## Computed maximum zone-centre phonon frequency without LO shift and Debye temperature of crystals that contain iron

We calculated maximum zone-centre phonon frequency without LO shift and Debye temperature for 9 crystals that contain iron with PET-OMat-S in UPET, and the results are collected in the table below.

```
crystal            max. phonon at Γ, no LO shift (cm⁻¹)  elastic Debye temperature (K)
Al3Fe5 (Cmmm)                                    388.95                          525.2
Fe2CoNi (Imm2)                                   296.88                          338.1
MnFe2Co3 (Cmmm)                                  299.80                          481.0
Fe3Co2 (Fmmm)                                    287.71                          470.6
La2ScFeO6 (Pm)                                   592.52                          369.4
Fe2Co3Ag3 (P4mm)                                 233.54                          300.7
FeCo3Pt2 (P3m1)                                  277.17                          314.6
FeRuTe2Se2 (P2/m)                                279.27                          341.8
Fe3CoPt3 (Cm)                                    243.44                          289.4
```

In most cases a higher maximum zone-centre phonon frequency without LO shift goes along with a higher Debye temperature. La2ScFeO6 and MnFe2Co3 are a case where it does not hold. La2ScFeO6 has 592.52 cm⁻¹ for maximum zone-centre phonon frequency without LO shift and MnFe2Co3 has 299.80 cm⁻¹, yet the Debye temperature of La2ScFeO6 is lower, at 369.4 K against 481.0 K. For Debye temperature, the range runs from 289.4 K for Fe3CoPt3 up to 525.2 K for Al3Fe5. Close maximum zone-centre phonon frequency without LO shift values do not guarantee close Debye temperature values. Fe2CoNi and MnFe2Co3 sit at 296.88 cm⁻¹ and 299.80 cm⁻¹ for maximum zone-centre phonon frequency without LO shift, but at 338.1 K and 481.0 K for Debye temperature.